Crystals that contain oxygen compared by bulk modulus, longitudinal speed of sound and Poisson's ratio

This table holds bulk modulus, longitudinal speed of sound and Poisson's ratio for 11 crystals that contain oxygen. The values come from MACE-MPA-0 calculations in MACE 0.3.16.

| crystal | structure | bulk modulus (GPa) | longitudinal speed of sound (km/s) | Poisson's ratio |
|---|---|---|---|---|
| SiAs2O7 | P2_1/c | 114 | 6.90 | 0.26 |
| Ba3Zr2HfO9 | Cmmm | 153 | 6.38 | 0.26 |
| SrHfAl2O6 | P4/mmm | 184 | 6.98 | 0.26 |
| Ba2ScCu3O7 | Pmmm | 81 | 4.89 | 0.26 |
| Zn3As2O8 | C2/c | 35 | 3.87 | 0.27 |
| MgZnO2 | P4/mmm | 165 | 7.44 | 0.28 |
| ScNbO4 | Pmc2_1 | 146 | 7.02 | 0.29 |
| Zr2HfO | C2/c | 147 | 5.08 | 0.33 |
| Mg3Cd5O8 | Pm | 92 | 4.94 | 0.37 |
| BaZn3Pb2O6 | C2 | 79 | 3.96 | 0.37 |
| Mg3Cd5O8 | P3m1 | 92 | 4.93 | 0.37 |

The highest bulk modulus belongs to SrHfAl2O6, the lowest to Zn3As2O8. Bulk modulus and longitudinal speed of sound mostly rise together here. One exception: Ba3Zr2HfO9 has a higher bulk modulus than ScNbO4 (153 GPa against 146 GPa), while its longitudinal speed of sound is lower (6.38 km/s against 7.02 km/s).